Calculated densities for crystals that contain aluminium

Calculations with MACE-MPA-0 in MACE supplied the densities for the 13 crystals that contain aluminium listed here. The column for mean atomic mass stands apart from the others, since it is obtained from the formula alone.

| crystal | density (g/cm³) | mean atomic mass (u) |
|---|---|---|
| TaAlW (P-6m2) | 13.380 | 130.6 |
| AlAgAu (R3m) | 10.566 | 110.6 |
| TaAl (R-3m) | 10.059 | 104.0 |
| HfVAl2Sb2 (F222) | 7.585 | 87.8 |
| LaAlGe (I4_1md) | 5.588 | 79.5 |
| AlInSbP (P-4m2) | 4.410 | 73.6 |
| Ti2TaAl3 (Pmmm) | 6.080 | 59.6 |
| La4AlCuO8 (C2/m) | 6.625 | 55.3 |
| Ti2TaAl6 (C222) | 4.853 | 48.7 |
| NbAlO4 (P2_1/c) | 5.269 | 30.6 |
| Sc2AlGaO6 (R3) | 4.466 | 28.3 |
| MgAlGaO4 (R3m) | 4.125 | 26.4 |
| ScAl7N8 (Cm) | 3.236 | 21.6 |

The highest density in the table belongs to TaAlW (13.380 g/cm³), the lowest to ScAl7N8 (3.236 g/cm³). As a rule, though not without exceptions, the mean atomic mass rises with the density. One departure from the rule concerns NbAlO4 and AlInSbP. Although NbAlO4 has the higher density (5.269 g/cm³, compared with 4.410 g/cm³), its mean atomic mass of 30.6 u is lower than the 73.6 u of AlInSbP. It may seem surprising that AlInSbP is less dense than NbAlO4 despite having heavier atoms. The explanation lies in how much space those atoms occupy: 27.7 Å³ per atom for AlInSbP, against 9.7 Å³ for NbAlO4. For the 4 members of the table that contain tantalum, the mean density comes to 8.593 g/cm³. The other crystals reach a mean of 5.763 g/cm³.